Using LDA in CP2K, the densities of states near the Fermi level were calculated for 6 crystals of space group Pmmm, and the results are tabulated below. All structures were relaxed with r2SCAN before these calculations. The mean atomic mass column follows directly from each formula and was not calculated.

```
crystal  DOS within 0.2 eV of the Fermi level (states/eV per atom)  mean atomic mass (u)
Ti2AlCu                                                      0.987                 46.57
CdSnB4                                                       0.282                 45.73
AlCu3                                                        0.276                 54.41
GaCdB4                                                       0.256                 37.56
CdGeB4                                                       0.235                 38.05
CdSiB4                                                       0.218                 30.62
```

As a tendency, a higher density of states near the Fermi level goes with a higher mean atomic mass. Compare Ti2AlCu with AlCu3: the density of states near the Fermi level is 0.987 states/eV per atom against 0.276 states/eV per atom, so higher for Ti2AlCu, while the mean atomic mass of Ti2AlCu is lower, 46.57 u against 54.41 u. Moving one element down its group gives CdSiB4 0.218 states/eV per atom, CdGeB4 0.235 states/eV per atom, CdSnB4 0.282 states/eV per atom, and the density of states near the Fermi level increases at each step. Values of density of states near the Fermi level range from 0.218 states/eV per atom for CdSiB4 to 0.987 states/eV per atom for Ti2AlCu.